## Films with (001) faces that contain iron: mean nearest-neighbour distance and net spin moment per atom

For 14 films with (001) faces that contain iron, we calculated the mean nearest-neighbour distance and net spin moment per atom with PBE in VASP 6.6.1, and the results are listed in the table.

| crystal | crystal structure | film | mean nearest-neighbour distance (Å) | net moment per atom (μB) |
|---|---|---|---|---|
| Fe2Ag3(001) | – | 10 Å, Fe at the surface | 2.775 | 1.2 |
| In3Fe2(001) | – | 12 Å, Fe at the surface | 2.577 | 0.9 |
| Fe2Ru(001) | Fmmm | 6.2 Å | 2.540 | 2.1 |
| Fe2Ni(001) | I4/mmm | 11.1 Å | 2.489 | 2.0 |
| Fe2Ni3(001) | Immm | 19.0 Å | 2.473 | 1.5 |
| Fe2CoRh(001) | Cmcm | 8.3 Å | 2.455 | 2.2 |
| Fe4Ni(001) | I4/mmm | 21.3 Å | 2.453 | 2.3 |
| Fe(001) | bcc | 5.7 Å | 2.436 | 2.7 |
| MnFe2CoNi2(001) | P2/m | 6.1 Å | 2.434 | 2.0 |
| Fe2Co(001) | Fmmm | 12.1 Å | 2.430 | 2.3 |
| Fe2Co3(001) | I4/mmm | 21.3 Å | 2.419 | 2.1 |
| Sr2FeO4(001) | I4/mmm | 6.2 Å | 2.118 | 0.5 |
| FeCoNiO3(001) | – | 13 Å, Co at the surface | 2.079 | 1.5 |
| Fe2N(001) | Pbcn | 4.7 Å | 1.874 | 1.2 |

In this table there is no clear relation between net spin moment per atom and mean nearest-neighbour distance. If we sort the table by net spin moment per atom, Fe(001) comes out on top with 2.7 μB and Sr2FeO4(001) at the bottom with 0.5 μB.